We calculated the minimum direct gap, density and mean nearest-neighbour distance of 12 crystals of three elements with PBEsol as implemented in VASP, and the values are collected in the table. Unlike the other columns, the mean atomic mass was derived from the chemical formula rather than from the calculations.

```json
[
  {"crystal": "SrZrO3", "structure": "Cmcm", "minimum direct gap (eV)": 3.55, "mean atomic mass (u)": 45.37, "density (g/cm³)": 5.48, "mean nearest-neighbour distance (Å)": 2.186},
  {"crystal": "Ba3B2As4", "structure": "P2_12_12_1", "minimum direct gap (eV)": 1.38, "mean atomic mass (u)": 81.48, "density (g/cm³)": 4.42, "mean nearest-neighbour distance (Å)": 2.309},
  {"crystal": "MgCd3Se4", "structure": "P-43m", "minimum direct gap (eV)": 0.98, "mean atomic mass (u)": 84.68, "density (g/cm³)": 5.08, "mean nearest-neighbour distance (Å)": 2.597},
  {"crystal": "CdSnS2", "structure": "R3m", "minimum direct gap (eV)": 1.30, "mean atomic mass (u)": 73.81, "density (g/cm³)": 4.30, "mean nearest-neighbour distance (Å)": 2.579},
  {"crystal": "TiHgO3", "structure": "R-3c", "minimum direct gap (eV)": 1.41, "mean atomic mass (u)": 59.29, "density (g/cm³)": 8.66, "mean nearest-neighbour distance (Å)": 2.027},
  {"crystal": "NbNO", "structure": "I4_1md", "minimum direct gap (eV)": 1.42, "mean atomic mass (u)": 40.97, "density (g/cm³)": 5.24, "mean nearest-neighbour distance (Å)": 1.935},
  {"crystal": "Mg2TiO4", "structure": "Imma", "minimum direct gap (eV)": 2.70, "mean atomic mass (u)": 22.92, "density (g/cm³)": 3.56, "mean nearest-neighbour distance (Å)": 1.968},
  {"crystal": "KIO3", "structure": "P6_3", "minimum direct gap (eV)": 4.43, "mean atomic mass (u)": 42.80, "density (g/cm³)": 2.93, "mean nearest-neighbour distance (Å)": 1.981},
  {"crystal": "Pb2TeS", "structure": "Pm", "minimum direct gap (eV)": 0.48, "mean atomic mass (u)": 143.51, "density (g/cm³)": 7.72, "mean nearest-neighbour distance (Å)": 2.881},
  {"crystal": "Ga3In2N5", "structure": "C2", "minimum direct gap (eV)": 0.64, "mean atomic mass (u)": 50.88, "density (g/cm³)": 6.57, "mean nearest-neighbour distance (Å)": 1.990},
  {"crystal": "ScTaO4", "structure": "C2/m", "minimum direct gap (eV)": 4.08, "mean atomic mass (u)": 48.32, "density (g/cm³)": 5.89, "mean nearest-neighbour distance (Å)": 1.937},
  {"crystal": "Mg2HgTe3", "structure": "P3m1", "minimum direct gap (eV)": 0.55, "mean atomic mass (u)": 105.33, "density (g/cm³)": 5.18, "mean nearest-neighbour distance (Å)": 2.795}
]
```

- The mean atomic mass tended to be higher where the mean nearest-neighbour distance was larger, with some exceptions.
- Compared with Ga3In2N5, SrZrO3 had a larger mean nearest-neighbour distance (2.186 Å against 1.990 Å) but a lower mean atomic mass (45.37 u against 50.88 u), contrary to the trend.
- Of the crystals in the table, Pb2TeS had the largest mean nearest-neighbour distance (2.881 Å) and NbNO the smallest mean nearest-neighbour distance (1.935 Å).